### Table of maximum atomic spin moment, mean nearest-neighbour distance, surface energy and density of states near the Fermi level for films with (001) faces

The table lists maximum atomic spin moment, mean nearest-neighbour distance, surface energy and density of states near the Fermi level for 13 films with (001) faces, calculated with PBEsol in VASP 6.6.1.

| crystal | crystal structure | film | max. spin moment of an atom (μB) | mean nearest-neighbour distance (Å) | surface energy (J/m²) | DOS within 0.2 eV of the Fermi level (states/eV per atom) |
|---|---|---|---|---|---|---|
| LiFeO2(001) | I4_1/amd | 6.1 Å | 3.48 | 1.99 | 0.72 | 0.41 |
| CoPt(001) | C2/m | 17.7 Å | 1.96 | 2.54 | 2.35 | 1.16 |
| TaFeO4(001) | P2_1/c | 10.2 Å | 3.93 | 1.91 | 1.16 | 0.41 |
| Co3Cu2(001) | C2/m | 11.8 Å | 1.68 | 2.40 | 2.36 | 1.05 |
| Fe2CoPt(001) | Cmcm | 8.1 Å | 3.01 | 2.44 | 2.13 | 0.77 |
| Ni2Pd(001) | C2/c | 10.5 Å | 0.78 | 2.49 | 1.92 | 1.68 |
| CoRh(001) | C2/m | 17.3 Å | 1.86 | 2.50 | 2.74 | 1.61 |
| Co2Cu3(001) | Immm | 18.9 Å | 1.74 | 2.43 | 3.25 | 0.96 |
| Fe2As(001) | P4/nmm | 11.6 Å | 2.49 | 2.38 | 1.05 | 0.86 |
| FeB(001) | Cmcm | 8.9 Å | 1.69 | 1.94 | 3.47 | 0.79 |
| Co(001) | fcc | 8.8 Å | 1.82 | 2.41 | 2.93 | 1.18 |
| CoO(001) | rock salt | 10.4 Å | 2.52 | 2.04 | 0.67 | 1.64 |
| Ni(001) | fcc | 12.1 Å | 0.72 | 2.42 | 2.62 | 1.69 |

Of all entries, TaFeO4(001) reaches the largest maximum atomic spin moment, 3.93 μB, while Ni(001) has the smallest maximum atomic spin moment, 0.72 μB. Crystals with a higher density of states near the Fermi level tend to have a smaller maximum atomic spin moment. Not every pair fits. Although the density of states near the Fermi level of CoO(001) is higher than that of FeB(001) (1.64 states/eV per atom, 0.79 states/eV per atom), its maximum atomic spin moment, 2.52 μB, is larger than the 1.69 μB of FeB(001). The 3 crystals that contain oxygen have a mean maximum atomic spin moment of 3.31 μB, the others one of 1.77 μB.